**Elastic constant C13 and formation energy for crystals of space group P-6m2 that contain carbon**

Listed below are 14 crystals of space group P-6m2 that contain carbon with their elastic constant C13 and formation energy. All values were calculated with PET-OMat-S, using UPET.

```
crystal	C13 (GPa)	formation energy (eV/atom)
Cr4AlGeC2	123.3	-0.16
HfTaAl3C4	103.4	-0.43
HfTaC2	102.2	-0.60
Ba2ScAsC	22.6	-0.06
Hf2W2CN3	228.1	-0.72
CrMoCN	215.2	-0.27
La4TiAs4C	18.3	-0.72
Cr4AlPbC2	84.2	0.05
W2MoC3	171.2	-0.19
Cr4AlSnC2	95.0	-0.06
Ti4AlCdC2	46.1	-0.66
Ti6CrSiC4	124.0	-0.69
ScNbInC	45.0	-0.55
Ta2W3CN4	222.2	-0.47
```

The formation energy increases step by step in Cr4AlGeC2 -0.16 eV/atom, Cr4AlSnC2 -0.06 eV/atom, Cr4AlPbC2 0.05 eV/atom, a series in which one element descends one group. Knowing the elastic constant C13 of a crystal in this table says little about its formation energy.

Cr4AlGeC2 and Ti6CrSiC4 have nearly the same elastic constant C13 (123.3 GPa and 124.0 GPa) but clearly different formation energy: -0.16 eV/atom against -0.69 eV/atom. Among the crystals, the 3 that contain titanium average -0.69 eV/atom in formation energy. The others average -0.31 eV/atom.